The table lists the minimum direct gap and formation energy of 9 crystals that contain sulfur, calculated with MS1 in VASP 6.6.1. The column for mean atomic mass comes from the formula, not from the calculations.

```
crystal            minimum direct gap (eV)  mean atomic mass (u)  formation energy (eV/atom)
SrAg2S2 (P-3m1)                       1.23                    73                     −0.9101
ZnCd3S4 (I-42m)                       1.72                    66                     −0.6742
BeCd3S4 (I-42m)                       2.18                    59                     −0.7471
Zr2HfGeS8 (C222)                      1.02                    58                     −1.1249
MgZn3S4 (P3m1)                        2.84                    44                     −0.9807
MgS (rock salt)                       4.83                    28                     −1.5552
MgS (zinc blende)                     4.41                    28                     −1.5712
MgS (wurtzite)                        4.43                    28                     −1.5792
MgS (NiAs type)                       4.65                    28                     −1.5340
```

The mean atomic mass and the minimum direct gap tend to move in opposite directions: a higher mean atomic mass usually comes with a smaller minimum direct gap. The tendency does not hold for ZnCd3S4 and Zr2HfGeS8. Although ZnCd3S4 has a higher mean atomic mass (66 u against 58 u), its minimum direct gap of 1.72 eV is larger than the 1.02 eV of Zr2HfGeS8. Averaged over the 5 crystals that contain magnesium, the minimum direct gap is 4.23 eV. For the rest it is 1.54 eV.